### Calculated density of states near the Fermi level, outward shift of the neighbours and maximum shift of a host atom of point defects in crystals that contain magnesium

The table lists the density of states near the Fermi level, outward shift of the neighbours and maximum shift of a host atom of 14 point defects in crystals that contain magnesium, which we calculate with PBEsol in the unnamed code.

| crystal | crystal structure | defect | DOS within 0.4 eV of the Fermi level (states/eV per atom) | mean outward shift of neighbours (Å) | max. shift of a host atom (Å) |
|---|---|---|---|---|---|
| Mg6ZnCrO8 | P4/mmm | O vacancy (next to 2 Cr and 4 Mg), cell of 31 atoms | 0.07 | -0.02 | 0.100 |
| MgAl3B8 | Pmmm | Al vacancy (site 2 of 2), cell of 47 atoms | 0.11 | 0.01 | 0.098 |
| Mg3MnZn2O6 | P3m1 | Mg vacancy (site 1 of 3), cell of 35 atoms | 0.12 | 0.15 | 0.768 |
| MgCd3Se4 | R-3m | Se vacancy (next to 6 Cd), cell of 31 atoms | 0.12 | 0.10 | 0.097 |
| MgHf3N4 | Pm-3m | N vacancy (next to 6 Hf), cell of 31 atoms | 0.18 | 0.05 | 0.053 |
| Mg2BiO4 | spinel | Bi-on-Mg antisite, cell of 28 atoms | 0.21 | 0.00 | 0.105 |
| CaMgSi2Ge2 | R3m | Ge-on-Si antisite (site 1 of 2), cell of 24 atoms | 0.22 | 0.03 | 0.070 |
| MgAl2Cu | Cmcm | Al vacancy, cell of 31 atoms | 0.31 | -0.03 | 0.156 |
| La2MgZn3Al4 | P-4m2 | Mg-on-Al antisite (site 2 of 3), cell of 30 atoms | 0.36 | 0.06 | 0.063 |
| Mg2Ga3Ru | R-3m | Mg vacancy, cell of 23 atoms | 0.42 | -0.02 | 0.119 |
| LaMgGa | P-62m | La-on-Ga antisite (next to 6 La and 3 Mg), cell of 27 atoms | 0.69 | 0.10 | 0.195 |
| YMgAg | P-62m | Mg-on-Ag antisite, cell of 27 atoms | 0.87 | 0.10 | 0.164 |
| Mg3HfNi8 | R3m | Ni vacancy (site 1 of 4), cell of 35 atoms | 0.88 | -0.07 | 0.091 |
| MgSc | CsCl type | Sc-on-Mg antisite, cell of 32 atoms | 1.23 | 0.02 | 0.042 |

The outward shift of the neighbours ranges from -0.07 Å for the Ni vacancy in Mg3HfNi8 to 0.15 Å for the Mg vacancy in Mg3MnZn2O6. We find no clear connection between the maximum shift of a host atom and the outward shift of the neighbours of these crystals. Although the maximum shift of a host atom of the Al vacancy in MgAl3B8 (0.098 Å) is close to that of the Se vacancy in MgCd3Se4 (0.097 Å), the two differ clearly in outward shift of the neighbours, with 0.01 Å and 0.10 Å.